Below are calculated density of states near the Fermi level, formation energy, density and volume per atom for 20 crystals that contain nitrogen. Method: r2SCAN, program: VASP.

```
crystal     structure  DOS within 0.2 eV of the Fermi level (states/eV per atom)  formation energy (eV/atom)  density (g/cm³)  volume per atom (Å³)
TiVN2          P4/mmm                                                       0.65                     −1.5727            5.790                   9.1
Ti3CrN4         Pm-3m                                                       0.39                     −1.6702            5.552                   9.4
TaV2N3         I4/mmm                                                       0.71                     −1.1321            9.438                   9.5
Ti2MoN3          Immm                                                       0.42                     −1.4197            6.665                   9.7
TiMoN2          P-3m1                                                       0.33                     −1.1452            7.258                   9.8
Ta2Nb2VN5       P-6m2                                                       0.06                     −1.3354           10.646                  10.4
NbMoN2       P6_3/mmc                                                       0.31                     −0.8252            8.572                  10.5
TaNbW2C2N2       Pmm2                                                       0.11                     −0.7555           13.501                  10.7
Cr3AlN          Pm-3m                                                       0.95                     −0.1562            5.960                  11.0
Cr3GaN          Pm-3m                                                       0.92                     −0.1117            7.236                  11.0
Zr2HfVN4         C2/m                                                       0.20                     −1.8227            8.559                  11.3
HfTaCN            R3m                                                       0.29                     −1.3057           14.019                  11.4
AlWCN            P3m1                                                       0.23                     −0.3608            8.305                  11.8
ZrHf2CN2         Imm2                                                       0.25                     −1.7703           11.248                  12.0
ZrTi5C2N2          C2                                                       0.74                     −1.1961            5.224                  12.2
Ti2W2CN         I-4m2                                                       0.74                     −0.5639           10.819                  12.5
Ta5NbN3            Cm                                                       0.33                     −1.0463           14.364                  13.4
AlInSbN          P3m1                                                       0.19                     −0.1046            5.327                  21.6
GaAuIN            R3m                                                       0.29                      0.1833            7.655                  22.1
Ga2In2As3N        R3m                                                       0.08                     −0.2244            5.678                  22.2
```

The highest density belongs to Ta5NbN3 (14.364 g/cm³), the lowest to ZrTi5C2N2 (5.224 g/cm³). There is no clear trend linking density of states near the Fermi level to density among these crystals.

Keep in mind that some of these crystals exist only on paper. Calculations of this kind don't show which ones can be made.